For 13 point defects in crystals that contain molybdenum, the defect formation energy and outward shift of the neighbours were calculated with MACE-MPA-0+D3(BJ) using MACE 0.3.16. The results are given below.

| crystal | crystal structure | defect | defect formation energy (eV) | mean outward shift of neighbours (Å) |
|---|---|---|---|---|
| WMoSe4 | Pmma | Se-on-Mo antisite, cell of 24 atoms | 4.0 | 0.12 |
| MoSe2 | P6_3/mmc | Mo vacancy, cell of 23 atoms | 3.9 | -0.13 |
| W2Mo2Se7S | P3m1 | Mo vacancy (next to 6 Se), cell of 35 atoms | 3.7 | -0.17 |
| Mo2SeS3 | Pmn2_1 | S vacancy (site 1 of 3), cell of 23 atoms | 3.2 | 0.00 |
| Mo4SeS7 | Cm | S vacancy (site 4 of 7), cell of 23 atoms | 3.1 | -0.02 |
| W3MoSe8 | P-6m2 | Se vacancy (site 2 of 4), cell of 35 atoms | 3.1 | 0.05 |
| WMoS4 | P-3m1 | S vacancy (site 3 of 4), cell of 47 atoms | 3.0 | -0.02 |
| Mo4TeSe7 | P3m1 | Se vacancy (site 5 of 7), cell of 35 atoms | 3.0 | 0.06 |
| MoSeS | P3m1 | Se vacancy (site 2 of 4), cell of 35 atoms | 2.6 | -0.02 |
| MoS2 | P6_3/mmc | S vacancy, +1% biaxial strain in the (0001) plane, cell of 23 atoms | 1.6 | -0.01 |
| Mo2TeSe3 | P3m1 | Te-on-Se antisite (site 3 of 3), cell of 24 atoms | 0.7 | -0.03 |
| Cr2MoGe6 | C222 | Ge vacancy (next to 2 Cr, 5 Ge and 3 Mo), cell of 35 atoms | 0.5 | -0.08 |
| WMoSe3S | Cm | W-on-Mo antisite (next to 3 S and 3 Se), cell of 24 atoms | 0.2 | 0.00 |

No consistent relation between the outward shift of the neighbours and the defect formation energy is apparent here. Of the crystals listed, the Se-on-Mo antisite in WMoSe4 has the largest outward shift of the neighbours (0.12 Å) and the Mo vacancy in W2Mo2Se7S the smallest outward shift of the neighbours (-0.17 Å).